# Minimum direct gap, effective hole mass and mean nearest-neighbour distance of crystals of three elements

The following values of the minimum direct gap, effective hole mass and mean nearest-neighbour distance refer to 11 crystals of three elements and were obtained from PBE+D3 calculations performed with CP2K 2026.2.

\begin{tabular}{lrrrr}
\hline
crystal & structure & minimum direct gap (eV) & hole mass (mₑ) & mean nearest-neighbour distance (Å) \\
\hline
Ga2TeSe & P3m1 & 0.4 & 0.234 & 2.522 \\
Al2SbP & P-4m2 & 0.6 & 0.236 & 2.482 \\
GaInS2 & R3m & 0.8 & 0.302 & 2.455 \\
Sn4SeS7 & Cm & 1.1 & 0.766 & 2.617 \\
CdPbTe2 & P3m1 & 1.3 & 0.395 & 2.906 \\
MgZnTe2 & P-4m2 & 1.5 & 0.271 & 2.703 \\
AgNO3 & R-3c & 1.9 & 2.217 & 1.513 \\
SnPbO2 & P4mm & 1.9 & 2.037 & 2.289 \\
MgGeO3 & Pnma & 2.5 & 1.173 & 1.952 \\
SiSnC2 & P6\_3mc & 3.0 & 0.541 & 1.957 \\
K4HF3 & P4/mmm & 4.2 & 1.340 & 2.695 \\
\hline
\end{tabular}

The minimum direct gap ranges from 0.4 eV for Ga2TeSe to 4.2 eV for K4HF3. A tendency can be seen for the effective hole mass to be larger in those crystals whose minimum direct gap is larger. One departure from this pattern concerns SiSnC2 and AgNO3. The minimum direct gap of SiSnC2 is larger (3.0 eV against 1.9 eV), while its effective hole mass is smaller (0.541 mₑ against 2.217 mₑ).